**Table of Poisson's ratio, minimum direct gap, transverse speed of sound and longitudinal speed of sound for crystals of space group C2/m that contain oxygen**

Below are PBEsol values of Poisson's ratio, minimum direct gap, transverse speed of sound and longitudinal speed of sound for 15 crystals of space group C2/m that contain oxygen, all calculated with VASP.

```
crystal     Poisson's ratio  minimum direct gap (eV)  transverse speed of sound (km/s)  longitudinal speed of sound (km/s)
Sc2Si2O7             0.3107                      4.6                              4.63                                8.83
GeSn3O8              0.2907                      0.9                              3.77                                6.94
Y2Si2O7              0.3193                      4.8                              3.84                                7.46
HfSi2GeO8            0.2644                      3.2                              4.75                                8.39
Sr2TaBiO6            0.3307                      2.5                              2.64                                5.25
Ba2Nb2O7             0.3701                      4.4                              1.89                                4.17
Sr4TiSnO8            0.2790                      3.3                              3.50                                6.32
Sr2HfSnO6            0.2868                      4.2                              3.39                                6.20
VInCd2O6             0.3391                      1.2                              3.05                                6.18
Al2Ga2GeO8           0.2725                      3.0                              4.31                                7.71
PbGeO3               0.3880                      1.5                              1.54                                3.61
Ga2O3                0.3123                      2.2                              3.51                                6.73
CaMg2Hg3O6           0.3754                      2.3                              1.83                                4.09
MgTiO3               0.3124                      2.8                              4.22                                8.08
Cs2CuAgO2            0.3771                      1.3                              1.11                                2.51
```

Values of longitudinal speed of sound range from 2.51 km/s for Cs2CuAgO2 to 8.83 km/s for Sc2Si2O7. The longitudinal speed of sound is usually higher where the transverse speed of sound is higher. The trend does not hold for HfSi2GeO8 and Sc2Si2O7, among others: HfSi2GeO8 has the higher transverse speed of sound of the two (4.75 km/s against 4.63 km/s) but a lower longitudinal speed of sound (8.39 km/s against 8.83 km/s). The 3 crystals that contain silicon have a mean longitudinal speed of sound of 8.23 km/s, the others one of 5.65 km/s.